The values in the table come from HSE03 calculations in VASP and give the maximum atomic spin moments of 9 crystals that contain oxygen. We use crystal structures that were relaxed beforehand with PBEsol. The formula fixes the mean atomic mass, so this column does not depend on the calculations.

| crystal | mean atomic mass (u) | max. spin moment of an atom (μB) |
|---|---|---|
| Gd2SO2 (P-3m1) | 75.71 | 6.85 |
| Gd2O3 (P-3m1) | 72.50 | 6.84 |
| GdLuO3 (P3m1) | 76.04 | 6.84 |
| BaFe2PbO6 (P4/mmm) | 55.22 | 3.68 |
| La2TiFeO6 (R-3) | 47.75 | 3.64 |
| CuCrO2 (C2/m) | 36.88 | 2.87 |
| MnO2 (Pnnm) | 28.98 | 2.83 |
| VW2MoO10 (Cm) | 48.18 | 1.22 |
| HfTiV2O8 (Pm) | 38.02 | 0.97 |

The maximum atomic spin moment and the mean atomic mass largely go together: a larger maximum atomic spin moment usually comes with a higher mean atomic mass. Compared with VW2MoO10, CuCrO2 has a larger maximum atomic spin moment, 2.87 μB against 1.22 μB, but a mean atomic mass that is lower, 36.88 u against 48.18 u. The 3 crystals that contain gadolinium have a mean maximum atomic spin moment of 6.84 μB, the others a mean of 2.54 μB. The maximum atomic spin moment ranges from 0.97 μB for HfTiV2O8 to 6.85 μB for Gd2SO2.